## Calculated Fermi velocity and density of states near the Fermi level of crystals of two elements

Calculations with PBE, run in FLEUR MaX-R8.1, supplied the Fermi velocity and density of states near the Fermi level of the 11 crystals of two elements collected in the table below. Before these calculations, the crystal structures had been relaxed with a different method, r2SCAN.

```json
[
  {"crystal": "NbP2 (P6/mmm)", "mean Fermi velocity (×10⁵ m/s)": 6.26, "DOS within 0.2 eV of the Fermi level (states/eV per atom)": 0.7},
  {"crystal": "AgMo (Cmme)", "mean Fermi velocity (×10⁵ m/s)": 5.60, "DOS within 0.2 eV of the Fermi level (states/eV per atom)": 0.6},
  {"crystal": "TaRu (R-3m)", "mean Fermi velocity (×10⁵ m/s)": 4.80, "DOS within 0.2 eV of the Fermi level (states/eV per atom)": 1.1},
  {"crystal": "MgAg (Cmcm)", "mean Fermi velocity (×10⁵ m/s)": 11.57, "DOS within 0.2 eV of the Fermi level (states/eV per atom)": 0.3},
  {"crystal": "GaSi (rock salt)", "mean Fermi velocity (×10⁵ m/s)": 13.50, "DOS within 0.2 eV of the Fermi level (states/eV per atom)": 0.4},
  {"crystal": "InCu (R-3m)", "mean Fermi velocity (×10⁵ m/s)": 11.99, "DOS within 0.2 eV of the Fermi level (states/eV per atom)": 0.4},
  {"crystal": "HfN (rock salt)", "mean Fermi velocity (×10⁵ m/s)": 10.93, "DOS within 0.2 eV of the Fermi level (states/eV per atom)": 0.3},
  {"crystal": "InS (rock salt)", "mean Fermi velocity (×10⁵ m/s)": 7.70, "DOS within 0.2 eV of the Fermi level (states/eV per atom)": 0.5},
  {"crystal": "Cu2Pt (I4/mmm)", "mean Fermi velocity (×10⁵ m/s)": 7.88, "DOS within 0.2 eV of the Fermi level (states/eV per atom)": 0.4},
  {"crystal": "PdO (rock salt)", "mean Fermi velocity (×10⁵ m/s)": 6.47, "DOS within 0.2 eV of the Fermi level (states/eV per atom)": 0.6},
  {"crystal": "V2Cl (C222)", "mean Fermi velocity (×10⁵ m/s)": 2.28, "DOS within 0.2 eV of the Fermi level (states/eV per atom)": 1.0}
]
```

As a rule, crystals with a higher density of states near the Fermi level here have a lower Fermi velocity, though the pattern is not without exceptions. The trend does not always hold. GaSi has a higher density of states near the Fermi level than HfN (0.4 states/eV per atom against 0.3 states/eV per atom), yet its Fermi velocity is higher: 13.50 ×10⁵ m/s compared with 10.93 ×10⁵ m/s.